Maximum shift of a host atom, outward shift of the neighbours and defect formation energy of bismuth vacancies

Below are maximum shift of a host atom, outward shift of the neighbours and defect formation energy for 9 bismuth vacancies. Every value is a calculated result. The calculations used PBEsol and were run in the unnamed plane-wave code.

| crystal | crystal structure | defect | max. shift of a host atom (Å) | mean outward shift of neighbours (Å) | defect formation energy (eV) |
|---|---|---|---|---|---|
| YBi | rock salt | Bi vacancy, cell of 31 atoms | 0.0 | 0.01 | 1.042 |
| GeBi2Te4 | – | Bi vacancy (site 1 of 2), sheet, cell of 27 atoms | 0.4 | -0.06 | 1.531 |
| Ga4CdBi4S | Cm | Bi vacancy (site 3 of 4), cell of 29 atoms | 3.0 | -0.87 | 1.635 |
| BiFeO3 | R3c | Bi vacancy, cell of 39 atoms | 0.4 | 0.15 | 2.554 |
| YPdBi | half-Heusler | Bi vacancy, cell of 23 atoms | 0.1 | 0.08 | 3.770 |
| Bi2SO2 | I4/mmm | Bi vacancy, cell of 24 atoms | 0.2 | 0.12 | 4.943 |
| NaTi2BiO6 | R3 | Bi vacancy, cell of 39 atoms | 0.4 | 0.11 | 5.484 |
| GeBi2O5 | Cmc2_1 | Bi vacancy, cell of 31 atoms | 0.8 | 0.38 | 6.732 |
| LiBiO3 | R-3 | Bi vacancy, cell of 39 atoms | 0.5 | 0.31 | 10.126 |

The highest defect formation energy in the table is that of the Bi vacancy in LiBiO3, 10.126 eV. The lowest is that of the Bi vacancy in YBi, 1.042 eV. Crystals with a larger outward shift of the neighbours mostly have a higher defect formation energy as well. The Bi vacancy in YBi and the Bi vacancy in Ga4CdBi4S are an example of an exception. Although the outward shift of the neighbours of the Bi vacancy in YBi is larger, at 0.01 Å against -0.87 Å, its defect formation energy is lower, at 1.042 eV against 1.635 eV. Consider the 5 crystals that contain oxygen. Their defect formation energy averages 5.968 eV. The remaining crystals average 1.994 eV. Each defect is neutral. Its energy is computed for exchange of atoms with the pure elements.